Crystals that contain sulfur: computed density and volume per atom

We look at 8 crystals that contain sulfur in this table. The density and volume per atom were calculated with PBE, using VASP.

```
crystal           density (g/cm³)  volume per atom (Å³)
Mn2Te3S (P6/mmm)            5.183                  28.0
Y2GeS4 (spinel)             3.459                  26.0
Sn2S3 (P-3m1)               4.418                  25.1
ZnCd2S3 (P1)                4.433                  24.1
In2SiS5 (Cmcm)              3.697                  23.5
MgAlPS4 (I-4)               2.167                  23.0
MgZnS (Pmmn)                3.198                  21.1
Be2S (Fmmm)                 2.050                  13.5
```

Crystals with a larger volume per atom tend to have a higher density as well. The tendency does not always hold. For Y2GeS4 the volume per atom is 26.0 Å³, for ZnCd2S3 it is 24.1 Å³. The density of Y2GeS4 is 3.459 g/cm³, which is lower than the 4.433 g/cm³ of ZnCd2S3. In g/cm³, density is 1.6605 times the mean atomic mass in u, divided by the volume per atom in Å³. Mn2Te3S has the largest volume per atom in the table, at 28.0 Å³. Be2S has the smallest volume per atom, at 13.5 Å³.